# Crystals that contain silicon: density of states near the Fermi level and mean nearest-neighbour distance

The data set contains 15 crystals that contain silicon. For each, the density of states near the Fermi level and mean nearest-neighbour distance were calculated with PBE, using the unnamed code.

| crystal | DOS within 0.2 eV of the Fermi level (states/eV per atom) | mean nearest-neighbour distance (Å) |
|---|---|---|
| Si4GeSn3 (P2) | 0.03 | 2.508 |
| HfSi2 (Cmcm) | 0.24 | 2.573 |
| NiPdSi2 (Pmc2_1) | 0.26 | 2.348 |
| Pd2Pt2Si3Ge (Pm) | 0.26 | 2.455 |
| Ni3PdSi4 (Pm) | 0.28 | 2.321 |
| TaSiGe (I4mm) | 0.28 | 2.734 |
| LaAu2Si2 (I4/mmm) | 0.29 | 2.651 |
| NiPt3Si3Ge (Pm) | 0.31 | 2.421 |
| ZrSi3Ge2C2 (Pm) | 0.32 | 2.083 |
| VWMoSi6 (Fmm2) | 0.33 | 2.588 |
| TiSi2 (Fddd) | 0.37 | 2.542 |
| SiGe2 (fluorite) | 0.52 | 2.693 |
| NbReSi (P-62m) | 0.70 | 2.545 |
| NbSiSnC (P3m1) | 0.74 | 2.203 |
| LaRu3Si2 (P6/mmm) | 0.90 | 2.581 |

The density of states near the Fermi level ranges from 0.03 states/eV per atom for Si4GeSn3 to 0.90 states/eV per atom for LaRu3Si2. The values of the mean nearest-neighbour distance and of the density of states near the Fermi level appear unrelated across these crystals. HfSi2 and LaRu3Si2 have nearly the same mean nearest-neighbour distance (2.573 Å and 2.581 Å) but clearly different values of the density of states near the Fermi level (0.24 states/eV per atom and 0.90 states/eV per atom).